## Calculated formation energy, elastic constant C33 and mean nearest-neighbour distance of crystals of space group P3m1

Listed: formation energy, elastic constant C33 and mean nearest-neighbour distance of 13 crystals of space group P3m1. All values were calculated with MACE-MPA-0 in MACE.

| crystal | formation energy (eV/atom) | C33 (GPa) | mean nearest-neighbour distance (Å) |
|---|---|---|---|
| Si3Sn2C3 | 0.4847 | 183.0 | 1.9768 |
| AlIn2Sb2N | 0.0254 | 101.3 | 2.3954 |
| MnFeCo9Pt | 0.0087 | 320.0 | 2.5055 |
| GaInBN3 | −0.0443 | 389.1 | 1.7921 |
| TiAlCu | −0.0562 | 182.2 | 2.6709 |
| AlIn2As2N | −0.0851 | 129.4 | 2.3421 |
| BaAl2SiPb | −0.1669 | 52.6 | 2.7431 |
| AlIn2P2N | −0.1671 | 145.5 | 2.2986 |
| Al5Ga2BN8 | −1.0576 | 377.5 | 1.8444 |
| LiYTeSe | −1.4961 | 66.2 | 2.8901 |
| LaYIn2O6 | −2.5517 | 150.4 | 2.2899 |
| La2Lu2Y2O9 | −3.6210 | 162.7 | 2.3045 |
| LuScO3 | −3.6720 | 189.9 | 2.1562 |

The elastic constant C33 ranges from 52.6 GPa for BaAl2SiPb to 389.1 GPa for GaInBN3. Where the elastic constant C33 is higher, the mean nearest-neighbour distance is mostly smaller. An exception is MnFeCo9Pt: its elastic constant C33 is higher than that of LaYIn2O6 (320.0 GPa against 150.4 GPa), yet its mean nearest-neighbour distance is larger (2.5055 Å against 2.2899 Å). The elastic constant C33 of Si3Sn2C3 (183.0 GPa) is close to that of TiAlCu (182.2 GPa). Their mean nearest-neighbour distances, 1.9768 Å and 2.6709 Å, differ clearly.